**Energy above the bulk and mean nearest-neighbour distance of single layers**

This brief covers 11 single layers. For each, it gives energy above the bulk and mean nearest-neighbour distance. The values come from SevenNet-0+D3(BJ) calculations run in SevenNet.

```
crystal  energy above the bulk (J/m²)  mean nearest-neighbour distance (Å)
BiSbTe3                          0.43                               3.0404
BiSbSe3                          0.40                               2.8606
SnSe2                            0.33                               2.7243
ZrPbBr6                          0.17                               2.6985
BiSbS3                           0.37                               2.6559
GaTlSeS                          0.41                               2.5274
IrBr3                            0.29                               2.5084
CuTeBr                           0.42                               2.4948
CuSbPCl                          0.59                               2.4885
MgZnCl4                          0.18                               2.4705
HfIN                             0.33                               2.4410
```

No clear trend links the mean nearest-neighbour distance to the energy above the bulk here. The 4 crystals that contain antimony have a mean energy above the bulk of 0.45 J/m². The others average 0.30 J/m².